### Table of electron affinity and minimum direct gap for films with (11-20) faces

The following table covers 7 films with (11-20) faces. The electron affinity and minimum direct gap given there were calculated in SIESTA 5.4.2 with vdW-DF-cx. For the structures themselves, I relied on an earlier relaxation with PBEsol.

| crystal | crystal structure | film | electron affinity (eV) | minimum direct gap (eV) |
|---|---|---|---|---|
| MgZn2CdS4(11-20) | R3m | 7.8 Å | 3.384 | 2.65 |
| LiAlS2(11-20) | R3m | 11.3 Å | 3.700 | 2.46 |
| AlGa4P5(11-20) | R3m | 3.8 Å | 3.623 | 2.13 |
| Ga2BiAs(11-20) | R3m | 4.2 Å | 3.494 | 1.49 |
| Al2AsP(11-20) | R3m | 11.8 Å | 4.329 | 1.47 |
| Al3As2P(11-20) | P3m1 | 7.9 Å | 4.214 | 1.39 |
| InAgO2(11-20) | R-3m | 6.6 Å | 4.617 | 0.60 |

In the table, InAgO2(11-20) has the largest electron affinity and MgZn2CdS4(11-20) the smallest electron affinity, with values of 4.617 eV and 3.384 eV respectively. There is a general tendency for the electron affinity to be smaller where the minimum direct gap is larger. For LiAlS2(11-20) and Ga2BiAs(11-20) the tendency is reversed. The minimum direct gap is 2.46 eV for LiAlS2(11-20) and 1.49 eV for Ga2BiAs(11-20), while the electron affinity is 3.700 eV and 3.494 eV, so that the electron affinity of LiAlS2(11-20) is larger despite its larger minimum direct gap. For Ga2BiAs(11-20) and Al2AsP(11-20), the minimum direct gap hardly differs (1.49 eV against 1.47 eV), while the electron affinity differs clearly (3.494 eV against 4.329 eV).